**Effective electron masses of crystals that contain strontium**

The table below lists the effective electron masses of 16 crystals that contain strontium, calculated with PBEsol in CP2K. Before the calculations, each structure was relaxed using r2SCAN. The mean atomic mass is not a result of the calculations. It follows directly from the chemical formula.

| crystal | structure | mean atomic mass (u) | electron mass (mₑ) |
|---|---|---|---|
| Sr3Nb2O8 | R-3m | 44 | 0.429 |
| SrTiAl2O6 | R32 | 29 | 1.391 |
| SrTi2PbO6 | P4/mmm | 49 | 0.587 |
| Sr2HfPbO6 | P4/mmm | 66 | 0.217 |
| BaSr2Ti3O9 | P4/mmm | 40 | 0.535 |
| Sr2MgTeO6 | Fm-3m | 42 | 0.358 |
| BaSrHfTiO6 | P4/mmm | 55 | 0.638 |
| SrPtTeO6 | P312 | 56 | 2.304 |
| SrCaZr2O6 | I-42m | 41 | 0.846 |
| SrZrAl2O6 | R32 | 33 | 1.375 |
| Sr2Al3Ge3PbH3 | R3 | 57 | 0.243 |
| BaSr2Ti3O9 | P-3m1 | 40 | 0.548 |
| BaSrHf2O6 | I-42m | 68 | 0.581 |
| BaSrHfTiO6 | Pmmm | 55 | 0.607 |
| SrPt2PbO6 | P-6m2 | 78 | 0.722 |
| SrCaTi2O6 | P4/mmm | 32 | 0.524 |

Within this set, the effective electron mass does not follow the mean atomic mass in any clear way.